### Crystals of space group I-42d: mean nearest-neighbour distance and density

We calculated the mean nearest-neighbour distance and density of 8 crystals of space group I-42d with MACE-MPA-0+D3(BJ), using MACE 0.3.16, and collected the results in the table below. Unlike the other columns, the mean atomic mass is simply worked out from the formula.

```
crystal,mean nearest-neighbour distance (Å),mean atomic mass (u),density (g/cm³)
GeO2,1.765,35,3.563
ZnSnP2,2.412,62,4.521
Zn2SiO4,1.745,32,4.553
Ge2SiN4,1.778,33,5.007
MgIn2Se4,2.618,81,5.237
ZnSnAs2,2.501,83,5.482
ZnSnSb2,2.669,107,5.745
AgInTe2,2.779,119,5.927
```

The largest mean nearest-neighbour distance in the table belongs to AgInTe2 (2.779 Å), and the smallest to Zn2SiO4 (1.745 Å). Crystals with a larger mean nearest-neighbour distance tend to have a higher mean atomic mass as well, though not in every case. The trend does not hold for Ge2SiN4 and GeO2. The mean nearest-neighbour distance is 1.778 Å for Ge2SiN4 and 1.765 Å for GeO2, while the mean atomic mass is 33 u for Ge2SiN4, which is lower than the 35 u of GeO2.